### Calculated maximum gap near the Fermi level and change in volume per atom of point defects in crystals that contain oxygen

The table below lists the maximum gap near the Fermi level and change in volume per atom of 12 point defects in crystals that contain oxygen, as calculated with PBEsol in VASP 6.6.1.

| crystal | crystal structure | defect | max. gap near the Fermi level (eV) | change in volume (%) |
|---|---|---|---|---|
| SrHfO3 | Cmcm | 4.17% N | 2.834 | 0.48 |
| Si3Bi2O9 | P6_3/m | H-doped, cell of 28 atoms | 2.743 | 0.80 |
| HfTiO4 | Pmc2_1 | Zr-doped, cell of 24 atoms | 2.741 | 0.39 |
| Sr2ZrTiO6 | I4/m | Ca-doped, cell of 40 atoms | 2.711 | −0.71 |
| MgZnSiO4 | Imma | Cu-doped, cell of 28 atoms | 2.068 | −0.19 |
| BaTiO3 | Amm2 | Gd-doped, cell of 30 atoms | 2.068 | −2.19 |
| SnSe2O6 | P2_1/c | 8.33% N | 2.037 | −0.19 |
| VZn2AsO7 | Cm | N-doped, cell of 33 atoms | 1.576 | 0.95 |
| MgO | rock salt | 6.25% Au | 1.491 | 3.55 |
| ZnSnO3 | R-3 | B-doped, cell of 40 atoms | 1.217 | 1.00 |
| Y2TaNbO8 | C2 | 12.5% P | 0.687 | 6.15 |
| SiGe3O8 | P2/m | 12.5% Cl | 0.382 | 27.71 |

- The maximum gap near the Fermi level and the change in volume per atom are seen to move in opposite directions in most cases, so that crystals with a larger maximum gap near the Fermi level tend to show a smaller change in volume per atom.
- The trend does not hold for SrHfO3 with 4.17% N and Gd-doped BaTiO3: although SrHfO3 with 4.17% N has the larger maximum gap near the Fermi level of the two (2.834 eV against 2.068 eV), its change in volume per atom of 0.48 % is larger than the −2.19 % of Gd-doped BaTiO3.
- If the crystals that contain silicon are taken separately, 3 in number, their mean change in volume per atom is found to be 9.44 %, compared with 1.05 % for the remainder.